Comparing surface energy and mean nearest-neighbour distance across films with (10-10) faces

In this example we look at 9 films with (10-10) faces. For each of them the table gives the surface energy and mean nearest-neighbour distance, all calculated with EAM using LAMMPS.

```
crystal,crystal structure,film,surface energy (J/m²),mean nearest-neighbour distance (Å)
ZrTi(10-10),P-3m1,7.9 Å,1.321,2.9549
Ti(10-10),hcp,10.2 Å,1.364,2.8854
Ag(10-10),P6_3/mmc,4.9 Å,0.651,2.8333
ZrTi2(10-10),P6/mmm,16.1 Å,1.424,2.8202
AlAg(10-10),P-3m1,10.3 Å,0.989,2.8070
TaW2(10-10),P-3m1,7.9 Å,2.823,2.7134
Pd(10-10),hcp,4.8 Å,1.577,2.6465
WMo2(10-10),CdI2 type,3.8 Å,2.606,2.6224
Co(10-10),hcp,10.8 Å,2.401,2.4695
```

Reading down the column, we find that the surface energy is highest for TaW2(10-10), at 2.823 J/m², and lowest for Ag(10-10), at 0.651 J/m². There is a clear inverse trend between the mean nearest-neighbour distance and the surface energy. On the whole, the crystals with a larger mean nearest-neighbour distance show a lower surface energy. The comparison of ZrTi(10-10) with Ag(10-10) goes against the trend. Although ZrTi(10-10) has the larger mean nearest-neighbour distance of the two, 2.9549 Å rather than 2.8333 Å, its surface energy is higher: 1.321 J/m² against 0.651 J/m².